## Calculated minimum direct gap and effective hole mass for crystals that contain antimony

This table holds the calculated minimum direct gap and effective hole mass of 13 crystals that contain antimony. The calculations were done in SIESTA at the LDA level. The atomic positions and cell shapes were relaxed with PBEsol first. Unlike the other columns, the mean atomic mass is simply worked out from the formula.

```
crystal     structure  minimum direct gap (eV)  hole mass (mₑ)  mean atomic mass (u)
Al2GaInSb4         Cm                     0.35            0.07                 90.69
Ga5SbAs2P2         Cm                     0.41            0.09                 68.22
Al2InSb3        I-4m2                     0.70            0.11                 89.01
Al4GaSb5          R3m                     0.60            0.12                 78.65
Al2InSbAs2      I-4m2                     0.64            0.13                 73.40
Ga6SbAsP4          Pm                     0.40            0.14                 61.58
Ga5SbP4         I-4m2                     0.72            0.16                 59.43
Al2SbAs           R3m                     0.43            0.19                 62.66
AlSb         wurtzite                     0.99            0.20                 74.37
Pt4SbP7            R3                     1.28            0.21                 93.24
InSbSe3            Cc                     1.03            0.50                 94.70
OsSbS          P2_1/c                     1.32            0.54                114.68
Li2BiSbO6          R3                     1.74            3.27                 44.06
```

In most cases, the crystal with the larger minimum direct gap also has the larger effective hole mass. This does not hold for Al2InSb3 and Ga6SbAsP4. The minimum direct gap of Al2InSb3 is larger (0.70 eV against 0.40 eV), but its effective hole mass of 0.11 mₑ is smaller than the 0.14 mₑ of Ga6SbAsP4. Compare Al2InSbAs2 with Al2SbAs as well: with 0.64 eV against 0.43 eV, Al2InSbAs2 has the larger minimum direct gap, but with 0.13 mₑ against 0.19 mₑ, its effective hole mass is smaller. The effective hole mass is largest for Li2BiSbO6 (3.27 mₑ) and smallest for Al2GaInSb4 (0.07 mₑ).